Data brief on crystals of four elements: elastic constant C44, elastic constant C12 and mean nearest-neighbour distance

I ran PET-OMat-S calculations in UPET on 13 crystals of four elements, and the table below collects their elastic constant C44, elastic constant C12 and mean nearest-neighbour distance.

| crystal | structure | C44 (GPa) | C12 (GPa) | mean nearest-neighbour distance (Å) |
|---|---|---|---|---|
| BaNa2BrN | P4/mmm | 18 | 20 | 2.70 |
| Zr2Hf3CN4 | R3m | 165 | 139 | 2.28 |
| Sc4AlGa3N8 | P3m1 | 59 | 100 | 2.01 |
| NaAsTeSe | P3m1 | 2 | 38 | 2.68 |
| Ti2Al3RhRu4 | P4mm | 88 | 128 | 2.61 |
| BaCoCuAs2 | I-4m2 | 33 | 25 | 2.61 |
| VW2Si3Ge3 | I4mm | 148 | 131 | 2.61 |
| Ti2VCN2 | I4/mmm | 146 | 191 | 2.09 |
| Zr3V2CN4 | R-3m | 144 | 150 | 2.20 |
| TaNb2Cr3C6 | P-6 | 116 | 240 | 1.98 |
| InNiCuPd | F-43m | 60 | 149 | 2.67 |
| Al4In2As5P | P3m1 | 9 | 55 | 2.68 |
| Ti4V2CN | P-3m1 | 27 | 140 | 2.28 |

On the whole, a higher elastic constant C12 mostly comes with a smaller mean nearest-neighbour distance here. InNiCuPd and Sc4AlGa3N8 do not fit the tendency. With 149 GPa against 100 GPa, InNiCuPd has the higher elastic constant C12, while its mean nearest-neighbour distance of 2.67 Å is larger than the 2.01 Å of Sc4AlGa3N8.